## Films with (110) faces: calculated ionisation energy, band gap and electron affinity

In a series of Quantum ESPRESSO calculations with PBEsol, the ionisation energy, band gap and electron affinity were determined for 8 films with (110) faces, and the table summarizes the outcome. As a preliminary step, the crystal structures had been relaxed with PBE, and these structures were then used unchanged.

```json
[
  {"crystal": "BN(110)", "crystal structure": "zinc blende", "film": "5.1 Å", "ionisation energy (eV)": 6.5, "band gap (eV)": 2.457, "electron affinity (eV)": 4.059},
  {"crystal": "Y2Si2O7(110)", "crystal structure": "C2/m", "film": "16.3 Å", "ionisation energy (eV)": 6.4, "band gap (eV)": 4.210, "electron affinity (eV)": 2.144},
  {"crystal": "AlP(110)", "crystal structure": "zinc blende", "film": "9.7 Å", "ionisation energy (eV)": 5.7, "band gap (eV)": 0.958, "electron affinity (eV)": 4.757},
  {"crystal": "MgO(110)", "crystal structure": "zinc blende", "film": "9.8 Å", "ionisation energy (eV)": 5.6, "band gap (eV)": 2.833, "electron affinity (eV)": 2.754},
  {"crystal": "HgSe(110)", "crystal structure": "zinc blende", "film": "6.6 Å", "ionisation energy (eV)": 5.4, "band gap (eV)": 0.620, "electron affinity (eV)": 4.753},
  {"crystal": "BSb(110)", "crystal structure": "zinc blende", "film": "3.7 Å", "ionisation energy (eV)": 4.9, "band gap (eV)": 0.723, "electron affinity (eV)": 4.162},
  {"crystal": "GeSiC2(110)", "crystal structure": "I-42d", "film": "11.1 Å, H-capped", "ionisation energy (eV)": 4.8, "band gap (eV)": 1.940, "electron affinity (eV)": 2.840},
  {"crystal": "MgZnO2(110)", "crystal structure": "P4/mmm", "film": "10.7 Å", "ionisation energy (eV)": 4.7, "band gap (eV)": 1.192, "electron affinity (eV)": 3.508}
]
```

Within the table, Y2Si2O7(110) has the largest band gap, at 4.210 eV, while HgSe(110) has the smallest, at 0.620 eV. On the whole, the band gap is smaller where the electron affinity is larger, even if not every pair of crystals follows this pattern. Not all crystals follow the trend, as BN(110) and GeSiC2(110) show. The electron affinity is larger for BN(110) (4.059 eV versus 2.840 eV), but the band gap of BN(110), 2.457 eV, is larger than that of GeSiC2(110), 1.940 eV. Splitting the table into the 3 crystals that contain oxygen and the rest, we obtain mean band gap values of 2.745 eV and 1.340 eV, respectively.